## Young's modulus and Debye temperature of crystals that contain copper

For 14 crystals that contain copper I calculated the Young's modulus and Debye temperature with SevenNet-0, using SevenNet 0.13.0, and collected the results below.

| crystal | structure | Young's modulus (GPa) | elastic Debye temperature (K) |
|---|---|---|---|
| Cu3Ag3Au2Sn4 | P2/m | 24.04 | 116.01 |
| ThRbCuS3 | Cmcm | 31.43 | 173.30 |
| Co2Cu2AgAuSn2 | Pmmm | 67.32 | 203.94 |
| Li3Cu | Cu3Au type | 20.21 | 241.46 |
| NiCu2Sn | Amm2 | 78.20 | 245.09 |
| Ga3CoCu | P3m1 | 73.45 | 257.42 |
| Zn2CdCuO4 | Pm | 71.20 | 298.26 |
| Mg4CuSe5 | I4/mmm | 73.90 | 305.20 |
| CoCu2S4 | Imma | 68.17 | 306.81 |
| Zn2CuO3 | Cm | 75.18 | 323.37 |
| CoNiCu2 | I-4m2 | 125.25 | 337.31 |
| Co2Ni3Cu3 | P4mm | 136.96 | 353.56 |
| AlCoCu2 | P-3m1 | 129.88 | 374.45 |
| Be4CdCu | F-43m | 101.45 | 393.91 |

- Of all the crystals here, Cu3Ag3Au2Sn4 has the lowest Debye temperature, 116.01 K, and Be4CdCu the highest, 393.91 K.
- Debye temperature and Young's modulus tend to move together here. The crystals with a higher Debye temperature mostly show a higher Young's modulus.
- Compare CoCu2S4 and NiCu2Sn: CoCu2S4 has a Debye temperature of 306.81 K and NiCu2Sn one of 245.09 K, so CoCu2S4 has the higher Debye temperature. Its Young's modulus is lower, though: 68.17 GPa for CoCu2S4, 78.20 GPa for NiCu2Sn.
- Li3Cu and ThRbCuS3 are another exception: Li3Cu has the higher Debye temperature (241.46 K against 173.30 K), yet its Young's modulus is lower (20.21 GPa against 31.43 GPa).
- With Debye temperature values of 241.46 K and 245.09 K, Li3Cu and NiCu2Sn are almost level. Their Young's modulus is not, at 20.21 GPa for Li3Cu and 78.20 GPa for NiCu2Sn.
- The 3 crystals that contain tin have a mean Debye temperature of 188.35 K, the others one of 305.91 K.

One caveat: these calculations say nothing about whether every crystal here can be made, and some are known only on paper.